# Computed minimum direct gap, elastic constant C13 and volume per atom of crystals that contain sodium

Below you will find minimum direct gap, elastic constant C13 and volume per atom of 11 crystals that contain sodium. The numbers come from PBE calculations run in GPAW.

```
crystal             minimum direct gap (eV)  C13 (GPa)  volume per atom (Å³)
KNaTa2O6 (P4/mmm)                     2.340         71                12.852
NaYF4 (R-3m)                          6.789         23                14.316
Na2PtC2 (P-3m1)                       0.413         14                18.672
CsNaF2 (R-3m)                         5.478         17                20.113
NaNbSe2 (P6_3/mmc)                    1.186         32                20.669
Na2S (P6_3/mmc)                       1.700         14                20.786
Na2Se (P6_3/mmc)                      1.098         13                23.471
Na2Li2TeSe (R3m)                      2.123         18                25.460
Na2Te (P6_3/mmc)                      0.981         11                28.329
Na3Sb (P6_3/mmc)                      0.411          4                29.712
RbNaHI (P4mm)                         3.619          4                35.070
```

In most cases a higher elastic constant C13 goes along with a smaller volume per atom. The trend breaks for Na2Li2TeSe and Na2PtC2. With 18 GPa against 14 GPa, the elastic constant C13 of Na2Li2TeSe is higher, while its volume per atom of 25.460 Å³ is larger than the 18.672 Å³ of Na2PtC2.